The following table gives the formation energy and elastic constant C11 of 8 crystals that contain gold, as calculated in SevenNet with SevenNet-0. No calculation was needed for the mean atomic mass, since it follows from the formula.

| crystal | formation energy (eV/atom) | C11 (GPa) | mean atomic mass (u) |
|---|---|---|---|
| CuAu5Sn6 (P-3m1) | −0.1708 | 77.83 | 146.7 |
| InAgAuPd (P3m1) | −0.1295 | 73.76 | 131.5 |
| Ag2AuSn3 (P6_3/mmc) | −0.0837 | 71.60 | 128.1 |
| MgAu (CsCl type) | −0.6194 | 85.57 | 110.6 |
| AlAuPd6 (P4/mmm) | −0.3602 | 170.23 | 107.8 |
| TiCu2Au (F-43m) | −0.1724 | 121.87 | 93.0 |
| La2Co3AuSi4 (P-4m2) | −0.6788 | 175.65 | 76.4 |
| CsAuC2N2 (R-3) | −0.1822 | 17.23 | 63.7 |

At the upper end of the elastic constant C11 values is La2Co3AuSi4, with 175.65 GPa. At the lower end is CsAuC2N2, with 17.23 GPa. In most cases, a higher formation energy goes together with a lower elastic constant C11. One exception: CuAu5Sn6 has a higher formation energy than CsAuC2N2 (−0.1708 eV/atom against −0.1822 eV/atom), while the elastic constant C11 of CuAu5Sn6 is higher (77.83 GPa against 17.23 GPa).